### Calculated values of Fermi velocities for crystals that contain tellurium

Calculations with r2SCAN+rVV10, carried out in VASP, gave the Fermi velocities of 7 crystals that contain tellurium shown in the table. The mean atomic mass was not calculated but followed directly from the formula of each crystal.

| crystal | structure | mean atomic mass (u) | mean Fermi velocity (×10⁵ m/s) |
|---|---|---|---|
| VTeF2 | P4/mmm | 54.1 | 3.5 |
| TiTeSe | P3m1 | 84.8 | 3.3 |
| PdTeSe | P3m1 | 104.3 | 6.2 |
| GeSnTe2 | P4mm | 111.6 | 5.0 |
| NbTe2 | R3m | 116.0 | 2.6 |
| EuTe | rock salt | 139.8 | 1.5 |
| ReTe2 | CdI2 type | 147.1 | 4.7 |

The highest Fermi velocity in the set belonged to PdTeSe, at 6.2 ×10⁵ m/s, while EuTe had the lowest Fermi velocity, at 1.5 ×10⁵ m/s. Within this table, the Fermi velocity could not be predicted from the mean atomic mass.